Computed minimum direct gaps of selected crystals that contain zirconium

For this report I calculated the minimum direct gaps of 12 crystals that contain zirconium, using PBE in CP2K, and the results are gathered in the table below. The geometries come from an earlier relaxation with PBE+D3(BJ). The mean atomic mass is fixed by the formula, so it is not one of the calculated results.

```
crystal,structure,minimum direct gap (eV),mean atomic mass (u)
ZrHfSe4,C2/m,0.15,97.60
ZrHf3Se7S,Cm,0.27,100.96
ZrPtSe2S2,P2/m,0.57,84.73
ZrSn4Se10,P-3m1,0.78,90.38
ZrHfS4,P2/m,0.93,66.33
CeZrS2O2,R3m,0.95,54.58
Zr2SeS3,P3m1,0.97,59.60
ZrHfSe4,P-3m1,1.03,97.60
ZrS2,P6_3mc,1.41,51.78
ZrS2,CdI2 type,1.44,51.78
BaZrI2O2,P4mm,1.85,85.73
ZrCl4,P2/c,3.54,46.60
```

The minimum direct gap is largest for ZrCl4, at 3.54 eV, and smallest for ZrHfSe4 (C2/m), at 0.15 eV. On the whole, crystals with a higher mean atomic mass have a smaller minimum direct gap, although the pattern is not perfect. BaZrI2O2 and CeZrS2O2 are a case where the tendency fails, since BaZrI2O2 has the higher mean atomic mass (85.73 u compared with 54.58 u) but a minimum direct gap that is larger (1.85 eV compared with 0.95 eV). Another case that does not fit is ZrHfSe4 (P-3m1) against ZrPtSe2S2. Although ZrHfSe4 (P-3m1) has the higher mean atomic mass, at 97.60 u rather than 84.73 u, its minimum direct gap of 1.03 eV is larger than the 0.57 eV calculated for ZrPtSe2S2. For the 6 crystals that contain selenium, the average minimum direct gap comes to 0.63 eV, against 1.69 eV for the remaining crystals.